# Log entry: change in volume per atom and maximum atomic spin moment of point defects in crystals that contain indium

For 6 point defects in crystals that contain indium I ran PBEsol calculations in the unnamed plane-wave code to get the change in volume per atom and maximum atomic spin moment. The values are in the table.

| crystal | crystal structure | defect | change in volume (%) | max. spin moment of an atom (μB) |
|---|---|---|---|---|
| InP | rock salt | 25% Fe | −4.9 | 1.985 |
| In | I4/mmm | 12.5% Gd | −2.2 | 7.009 |
| NbInO4 | P2/c | Zn-doped, cell of 24 atoms | −1.5 | 0.115 |
| InNi | CsCl type | 6.25% Co | −0.1 | 0.505 |
| Y6AlInN8 | C2/m | 12.5% C | 1.2 | 0.411 |
| MnInO3 | P6_3/mmc | 25% Sn | 5.8 | 3.104 |

Of all rows, In with 12.5% Gd shows the largest maximum atomic spin moment, at 7.009 μB. The smallest maximum atomic spin moment belongs to Zn-doped NbInO4, at 0.115 μB. In these crystals the change in volume per atom and the maximum atomic spin moment look unrelated.